## Calculated ionisation energy, surface energy, electron affinity and band gap for films with (11-20) faces

The values below were calculated, not measured. They cover ionisation energy, surface energy, electron affinity and band gap for 10 films with (11-20) faces and were obtained with r2SCAN in the unnamed code.

```
crystal           crystal structure    film  ionisation energy (eV)  surface energy (J/m²)  electron affinity (eV)  band gap (eV)
HgGeS(11-20)                   P3m1   8.9 Å                     5.2                   0.21                    4.36          0.873
MgS2(11-20)                    R-3m   4.0 Å                     5.9                   0.53                    3.82          2.090
CsCd4As3(11-20)                R-3m  11.2 Å                     4.0                   0.39                    3.79          0.225
Ga2In3As5(11-20)                R3m   4.2 Å                     5.4                   0.46                    3.56          1.857
MgZnO2(11-20)                   R3m   6.5 Å                     5.6                   1.32                    3.25          2.393
Al4C3(11-20)                   R-3m   6.6 Å                     4.9                   1.98                    3.14          1.738
Sc2SeC(11-20)                   R3m   5.7 Å                     3.7                   0.86                    2.68          1.013
K4ZnP2(11-20)                  R-3m   5.7 Å                     2.0                   0.28                    1.18          0.776
BaSrO2(11-20)                  R-3m   3.8 Å                     3.2                   0.73                    0.91          2.338
K2PtC2(11-20)                 P-3m1   5.1 Å                     1.2                   0.34                    0.36          0.843
```

In band gap, the table spanned 0.225 eV (CsCd4As3(11-20)) to 2.393 eV (MgZnO2(11-20)). Where the surface energy was higher, the band gap was mostly larger too. The comparison of CsCd4As3(11-20) with HgGeS(11-20) ran the other way. With 0.39 J/m² against 0.21 J/m², CsCd4As3(11-20) had the higher surface energy, yet its band gap of 0.225 eV was smaller than the 0.873 eV of HgGeS(11-20).